## Computed outward shift of the neighbours and defect formation energy for point defects in crystals that contain zirconium

Calculations with PET-OMat-S+D3(BJ) in UPET provided the outward shift of the neighbours and defect formation energy of 10 point defects in crystals that contain zirconium, which are listed in the table below.

| crystal | crystal structure | defect | mean outward shift of neighbours (Å) | defect formation energy (eV) |
|---|---|---|---|---|
| ZrHf2Se2S4 | C2/m | S-on-Se antisite, cell of 27 atoms | -0.03 | -0.54 |
| ZrO2 | Pbcn | O vacancy, cell of 23 atoms | -0.03 | 1.35 |
| ZrBeSi | Cmcm | Be-on-Si antisite, +0.75% biaxial strain in the (10-10) plane, cell of 24 atoms | -0.07 | 1.59 |
| ZrSn4S10 | P-3m1 | S vacancy (site 3 of 5), cell of 44 atoms | 0.05 | 1.72 |
| ZrTi2S6 | P-3m1 | S vacancy (site 1 of 3), cell of 35 atoms | 0.04 | 3.37 |
| ZrHfS4 | P-3m1 | S vacancy (site 4 of 4), cell of 35 atoms | 0.24 | 3.73 |
| ZrHfSeS3 | P3m1 | S vacancy (site 2 of 3), cell of 23 atoms | 0.06 | 4.02 |
| Zr2HfSe3S3 | P3m1 | S vacancy (site 1 of 3), cell of 35 atoms | 0.06 | 4.09 |
| Ba3ZrSn2O9 | P-3m1 | Sn vacancy, cell of 44 atoms | 0.13 | 10.90 |
| Ba2ZrTiO6 | Fm-3m | Ti vacancy, cell of 39 atoms | 0.11 | 15.09 |

A crystal with a larger outward shift of the neighbours usually also has a higher defect formation energy, with some exceptions. The comparison of the S vacancy in ZrHfS4 with the S vacancy in Zr2HfSe3S3 departs from the trend: the outward shift of the neighbours is 0.24 Å for the S vacancy in ZrHfS4 and 0.06 Å for the S vacancy in Zr2HfSe3S3, but the defect formation energy is 3.73 eV and 4.09 eV, so the S vacancy in ZrHfS4 has the lower value. Among these crystals, the S vacancy in ZrHfS4 has the largest outward shift of the neighbours, at 0.24 Å, and the Be-on-Si antisite in ZrBeSi the smallest, at -0.07 Å.

Each defect is neutral. Its energy is taken for atoms exchanged with the pure elements.